Below are 8 films that contain zirconium. The columns give their density of states near the Fermi level, surface energy and mean nearest-neighbour distance. These values come from PBE calculations in Quantum ESPRESSO.

| crystal | crystal structure | film | DOS within 0.2 eV of the Fermi level (states/eV per atom) | surface energy (J/m²) | mean nearest-neighbour distance (Å) |
|---|---|---|---|---|---|
| Zr2Ti3N5(100) | C2/m | 18.0 Å | 0.4 | 2.545 | 2.095 |
| ZrTi2N3(110) | I4/mmm | 4.4 Å | 0.5 | 1.281 | 2.100 |
| Zr2Ti2NbN5(100) | C2/m | 18.2 Å | 0.4 | 2.467 | 2.114 |
| ZrN(110) | rock salt | 11.4 Å | 0.4 | 2.563 | 2.222 |
| ZrHf2C3(001) | Immm | 19.8 Å | 0.3 | 3.562 | 2.287 |
| ZrTiSi2(100) | Pmn2_1 | 5.6 Å | 0.5 | 1.817 | 2.502 |
| ZrIr3(111) | Cu3Au type | 11.5 Å | 1.0 | 2.385 | 2.763 |
| ZrHf(10-10) | R-3m | 5.5 Å | 1.4 | 1.571 | 2.982 |

The density of states near the Fermi level ranges from 0.3 states/eV per atom to 1.4 states/eV per atom. The low end is ZrHf2C3(001). The high end is ZrHf(10-10). The surface energy mostly falls as the density of states near the Fermi level grows. A few crystals may break this pattern. ZrIr3(111) and ZrTi2N3(110) go against this tendency. ZrIr3(111) has the higher density of states near the Fermi level, 1.0 states/eV per atom against 0.5 states/eV per atom. Yet its surface energy is higher, 2.385 J/m² against 1.281 J/m². Among the crystals here, 4 contain nitrogen. For these, the density of states near the Fermi level averages 0.4 states/eV per atom. For all others it averages 0.8 states/eV per atom.